A table of sheets that contain tin and their ionisation energy and band gap

This table covers 14 sheets that contain tin. Its columns show the ionisation energy and band gap. Each value is the result of a calculation with LDA, done in GPAW. A separate method, r2SCAN+D3(BJ), was used earlier to relax the crystal structures.

| crystal | form | ionisation energy (eV) | band gap (eV) |
|---|---|---|---|
| PtSnS4 | single layer | 6.25 | 1.1 |
| PtSnSe2S2 | 3 layers | 5.96 | 0.9 |
| TiSn3SeS7 | single layer | 6.64 | 0.4 |
| SnF4 | 4 layers | 10.97 | 3.4 |
| ZrSn3S8 | 2 layers | 6.79 | 0.6 |
| HfSnS4 | single layer | 6.73 | 0.2 |
| Sn3Se4S2 | 2 layers | 6.26 | 0.7 |
| BaSnF4 | 2 layers | 5.85 | 3.4 |
| HfSn2S6 | 2 layers | 6.72 | 0.8 |
| ZrHfSn2S8 | single layer | 6.78 | 1.2 |
| Hf2SnS6 | single layer | 6.74 | 1.0 |
| HfSn2Se5S | 2 layers | 6.05 | 0.3 |
| SnO | 3 layers | 4.56 | 0.5 |
| Pt2SnSe4S2 | 2 layers | 5.94 | 1.2 |

Compare PtSnSe2S2 and BaSnF4. Their ionisation energy barely differs: 5.96 eV against 5.85 eV. Their band gap does: 0.9 eV against 3.4 eV. The ionisation energy and the band gap show no clear link in this table.